## Values of maximum zone-centre phonon frequency without LO shift and effective electron mass calculated for crystals that contain fluorine

The 8 crystals that contain fluorine in the table were treated with PBEsol+D3 in SIESTA, and their maximum zone-centre phonon frequency without LO shift and effective electron mass are given as calculated. The mean atomic mass requires no calculation, since the formula alone fixes it.

```
crystal,"max. phonon at Γ, no LO shift (cm⁻¹)",electron mass (mₑ),mean atomic mass (u)
KPbF3 (cubic perovskite),270,0.7,60.66
Mg3PbF8 (Pm-3m),479,0.7,36.01
BaClF (P4/nmm),287,0.6,63.93
CaCdF4 (Pmmn),393,0.5,38.08
BaBrF (P4/nmm),275,0.5,78.74
Ag2SiF6 (Fm-3m),716,0.5,39.76
Li4NF (I4_1/a),665,0.5,10.13
BaIF (P4/nmm),253,0.4,94.41
```

At the top of the maximum zone-centre phonon frequency without LO shift scale stands Ag2SiF6 with 716 cm⁻¹, at the bottom BaIF with 253 cm⁻¹. The mean atomic mass broadly decreases as the maximum zone-centre phonon frequency without LO shift increases across the table. The trend does not hold for Ag2SiF6 relative to Mg3PbF8. The maximum zone-centre phonon frequency without LO shift is higher for Ag2SiF6 (716 cm⁻¹) than for Mg3PbF8 (479 cm⁻¹), while the mean atomic mass is higher for Ag2SiF6 (39.76 u) than for Mg3PbF8 (36.01 u). Splitting the table into the 3 crystals that contain barium and the rest gives a mean maximum zone-centre phonon frequency without LO shift of 272 cm⁻¹ for the first group and 505 cm⁻¹ for the second. Moving down the group gives a steady decline in maximum zone-centre phonon frequency without LO shift: BaClF 287 cm⁻¹, BaBrF 275 cm⁻¹, BaIF 253 cm⁻¹.